Table of substitution energy and maximum gap near the Fermi level for boron-doped crystals

I used VASP 6.6.1 with r2SCAN to calculate the substitution energy and maximum gap near the Fermi level of 8 boron-doped crystals, and the table lists the results.

```
crystal    crystal structure                     defect  substitution energy (eV)  max. gap near the Fermi level (eV)
CdCN2                   R-3m  B-doped, cell of 64 atoms                       0.3                                2.71
Cu2SiS3                   Cc  B-doped, cell of 36 atoms                       0.9                                1.79
Mg2ZnCdO4               Pmm2  B-doped, cell of 32 atoms                       0.9                                1.56
ZnSnP2                 I-42d  B-doped, cell of 40 atoms                       1.3                                1.43
BeSnAsP                   Cc  B-doped, cell of 32 atoms                       1.8                                0.65
CaC2                    C2/m  B-doped, cell of 24 atoms                       2.6                                1.11
ZnBeTe2                I-42d  B-doped, cell of 32 atoms                       3.8                                1.25
MgSiO3                  Cmcm  B-doped, cell of 60 atoms                       5.2                                5.10
```

No clear trend links the maximum gaps near the Fermi level in the table to the substitution energies.

I treat the defects as neutral and give their energies for exchange of atoms with the pure elements.